Results for crystals of space group I-4m2: minimum direct gap and volume per atom

For 11 crystals of space group I-4m2, the minimum direct gap and volume per atom were calculated with WC using SIESTA 5.4.2. The results are tabulated below. No calculation was needed for the mean atomic mass, which followed from the formula.

```
crystal     minimum direct gap (eV)  volume per atom (Å³)  mean atomic mass (u)
Cd2HgTe3                        0.3                33.934                   135
Sc2SeS2                         0.5                23.693                    47
CaMgNF                          0.9                13.374                    24
Sc2AgAsSe2                      1.4                27.051                    72
Ga5AsP4                         1.4                20.985                    55
Zn5Se4S                         1.4                22.341                    67
MgZn2Se3                        1.7                24.160                    65
MgZn2S3                         2.5                20.741                    42
HfTiO4                          2.5                12.626                    48
ZrHfO4                          4.2                14.085                    56
ZrHfSi2O8                       5.0                10.833                    38
```

Where the volume per atom was larger, the minimum direct gap was usually smaller. Against this, MgZn2Se3 had a larger volume per atom than CaMgNF (24.160 Å³ and 13.374 Å³), while its minimum direct gap was larger (1.7 eV and 0.9 eV).

Sc2AgAsSe2 and Sc2SeS2 did not follow the tendency either. Although Sc2AgAsSe2 had the larger volume per atom, 27.051 Å³ to 23.693 Å³, its minimum direct gap of 1.4 eV was larger than the 0.5 eV found for Sc2SeS2. The 3 crystals that contain hafnium had a mean minimum direct gap of 3.9 eV. The others had a mean of 1.3 eV.